Calculated volume per atom and density of crystals of space group P6_3/mmc that contain arsenic

Using GPAW 26.7.0 with PBE, I calculated the volume per atom and density of 15 crystals of space group P6_3/mmc that contain arsenic, as listed below. The mean atomic mass is not a calculated result. It follows directly from the formula.

| crystal | mean atomic mass (u) | volume per atom (Å³) | density (g/cm³) |
|---|---|---|---|
| Nb2AsC | 68.19 | 14.39 | 7.9 |
| NiAs | 66.81 | 17.34 | 6.4 |
| BeAgAs | 63.93 | 17.03 | 6.2 |
| BaAgAs | 106.71 | 28.51 | 6.2 |
| BeCuAs | 49.16 | 14.42 | 5.7 |
| BaIn2As2 | 103.36 | 31.13 | 5.5 |
| SrIn2As2 | 93.42 | 29.27 | 5.3 |
| Ba3BiAs | 139.18 | 44.04 | 5.2 |
| BeInAs | 66.25 | 20.97 | 5.2 |
| CaIn2As2 | 83.91 | 27.57 | 5.1 |
| NaCuAs | 53.82 | 21.27 | 4.2 |
| LiBeAs | 30.29 | 15.74 | 3.2 |
| NaBeAs | 35.64 | 19.16 | 3.1 |
| Li3As | 23.94 | 16.26 | 2.4 |
| Na3As | 35.97 | 25.48 | 2.3 |

A rough rule holds in this set. A higher mean atomic mass tends to come with a larger volume per atom. Treat it as a tendency only. Not every pair follows the trend. For Nb2AsC the mean atomic mass is 68.19 u and the volume per atom is 14.39 Å³. For NaBeAs they are 35.64 u and 19.16 Å³. So Nb2AsC has the higher mean atomic mass, but its volume per atom is smaller. In this table, 3 crystals contain barium. Their mean volume per atom is 34.56 Å³. The remaining crystals average 19.91 Å³.